### Computed volume per atom, net spin moment per atom and density of crystals of three elements

The table lists the volume per atom, net spin moment per atom and density of 6 crystals of three elements, which we calculate with r2SCAN in VASP 6.6.1.

```
crystal  structure  volume per atom (Å³)  net moment per atom (μB)  density (g/cm³)
TiBO3         R-3c                 9.379                     0.200             3.78
Ni2PbO3       Cmmm                13.482                     0.222             7.65
TaCrO4      I4_1md                10.918                     0.500             7.53
MnGeO3         R3c                 9.907                     1.000             5.89
SmGa3Cu      I-4m2                18.598                     1.153             7.56
Co6NiIr      P-6m2                11.240                     1.523            11.16
```

Where the volume per atom is larger, the density is usually higher too. One exception involves SmGa3Cu and Co6NiIr. The volume per atom of SmGa3Cu is larger (18.598 Å³ against 11.240 Å³), but its density is lower (7.56 g/cm³ against 11.16 g/cm³). The density in g/cm³ is 1.6605 times the mean atomic mass in u divided by the volume per atom in Å³. SmGa3Cu shows the largest volume per atom in the table (18.598 Å³), while TiBO3 shows the smallest (9.379 Å³).